Listed below are 8 films that contain titanium, each with its band gap and electron affinity, all calculated with PBE+U as implemented in SIESTA. Prior to these calculations, all structures were relaxed with PBEsol.

```
crystal	crystal structure	film	band gap (eV)	electron affinity (eV)
Ti5Se2O8(001)	–	12 Å, Se at the surface	0.747	5.26
Ti5S2O8(001)	–	12 Å, S at the surface	1.239	5.34
TiGeO4(010)	Cmmm	6.4 Å	2.209	5.51
TiO2(010)	Pbca	13.8 Å	2.792	4.87
HfTiO4(010)	P2_12_12	7.6 Å	2.902	3.41
Sr2ZrTiO6(100)	I4/m	8.4 Å	3.209	2.60
Sr2HfTiO6(100)	I4/m	11.2 Å	3.277	2.70
ZrTiO4(010)	P2_1/m	3.8 Å	4.259	3.13
```

The band gap ranges from 0.747 eV for Ti5Se2O8(001) to 4.259 eV for ZrTiO4(010). Crystals with a larger electron affinity tend, on the whole, to have a smaller band gap. One departure concerns TiGeO4(010) and Ti5Se2O8(001). With an electron affinity of 5.51 eV, TiGeO4(010) exceeds Ti5Se2O8(001) (5.26 eV), while its band gap, at 2.209 eV, is larger than that of Ti5Se2O8(001), at 0.747 eV.